# Defect formation energy and density of states near the Fermi level of point defects in crystals that contain silicon

Listed here are 15 point defects in crystals that contain silicon with their defect formation energy and density of states near the Fermi level. The values come from calculations with PBE, run in ABINIT.

```
crystal   crystal structure                                                      defect  defect formation energy (eV)  DOS within 0.4 eV of the Fermi level (states/eV per atom)
Si4GeC3               P-43m                                 C vacancy, cell of 31 atoms                          -0.9                                                       0.05
Hf5Si3             P6_3/mcm                            H interstitial, cell of 33 atoms                          -0.2                                                       0.53
TaSiC2                 P3m1                            H interstitial, cell of 33 atoms                          -0.1                                                       0.25
Si2GeC                 Pmm2  C-on-Si antisite (next to 2 Ge and 2 Si), cell of 32 atoms                           0.0                                                       0.11
ZrTaSi2                R-3m                            H interstitial, cell of 29 atoms                           0.5                                                       0.49
ZrTiSi4                F222  Si vacancy (next to 9 Si, 3 Ti and 2 Zr), cell of 35 atoms                           2.1                                                       0.45
TiSi2                  Fddd                                Ti vacancy, cell of 35 atoms                           2.2                                                       0.42
TiSi                   Cmmm                         Si-on-Ti antisite, cell of 32 atoms                           2.3                                                       0.63
TaW3Si8                Pmmm   Si vacancy (next to 5 Si, 1 Ta and 4 W), cell of 23 atoms                           2.7                                                       0.32
Co3NiSi8               Cmmm           Si-on-Co antisite (site 1 of 2), cell of 24 atoms                           3.0                                                       0.27
Si7C                  P-43m                                 C vacancy, cell of 31 atoms                           3.3                                                       0.25
VWSi2C4                P3m1                  Si vacancy (site 2 of 2), cell of 31 atoms                           3.8                                                       0.33
WSiC2                P6_3mc                                Si vacancy, cell of 31 atoms                           3.9                                                       0.37
NbWMoSi6               I4mm                                Nb vacancy, cell of 35 atoms                           4.4                                                       0.28
Pt2Si                I4/mmm                         Pt-on-Si antisite, cell of 24 atoms                           4.6                                                       0.40
```

The density of states near the Fermi level ranges from 0.05 states/eV per atom for the C vacancy in Si4GeC3 to 0.63 states/eV per atom for the Si-on-Ti antisite in TiSi. Across these crystals, densities of states near the Fermi level and defect formation energies vary without evident connection. Among the 3 crystals that contain titanium, the density of states near the Fermi level averages 0.50 states/eV per atom. The remaining crystals average 0.30 states/eV per atom. Neutral defects are assumed throughout, with energies for atoms exchanged with the pure elements.